Crystals of four elements: calculated minimum optical phonon frequency, maximum zone-centre phonon frequency without LO shift and bulk modulus

Below are 9 crystals of four elements with their minimum optical phonon frequency, maximum zone-centre phonon frequency without LO shift and bulk modulus, as calculated using the unnamed code with r2SCAN+D3(BJ)-ATM.

| crystal | structure | min. optical phonon at Γ (cm⁻¹) | max. phonon at Γ, no LO shift (cm⁻¹) | bulk modulus (GPa) |
|---|---|---|---|---|
| La2YAl3O9 | P-3m1 | -164.1 | 823.8 | 218.3 |
| LaSc2BiO6 | R3 | 84.2 | 685.6 | 130.2 |
| LaLuSc2O6 | R3 | 110.8 | 672.3 | 155.6 |
| YScInN3 | Imm2 | 125.1 | 549.2 | 187.5 |
| NbReMoS6 | Cm | 118.2 | 454.0 | 54.0 |
| WMoSe2S2 | P-6m2 | 23.4 | 429.0 | 52.4 |
| Ga3InTe2Se2 | P3m1 | 16.5 | 289.2 | 25.5 |
| GaIn3SbAs3 | Amm2 | 31.5 | 219.7 | 56.1 |
| GaIn3BiAs3 | Amm2 | 18.9 | 215.1 | 52.7 |

At the top of the bulk modulus range sits La2YAl3O9 with 218.3 GPa. At the bottom is Ga3InTe2Se2 with 25.5 GPa. As a general tendency, a higher maximum zone-centre phonon frequency without LO shift goes with a higher bulk modulus in this table. Compare LaSc2BiO6 with YScInN3. The maximum zone-centre phonon frequency without LO shift of LaSc2BiO6 is higher (685.6 cm⁻¹ against 549.2 cm⁻¹), yet its bulk modulus (130.2 GPa) is lower than that of YScInN3 (187.5 GPa). WMoSe2S2 and GaIn3SbAs3 form a further exception. WMoSe2S2 has the higher maximum zone-centre phonon frequency without LO shift (429.0 cm⁻¹ against 219.7 cm⁻¹), yet its bulk modulus (52.4 GPa) is lower than that of GaIn3SbAs3 (56.1 GPa).

Per the usual convention, the table gives imaginary phonon frequencies as negative numbers. Should any appear for a structure, that structure is unstable in the form listed.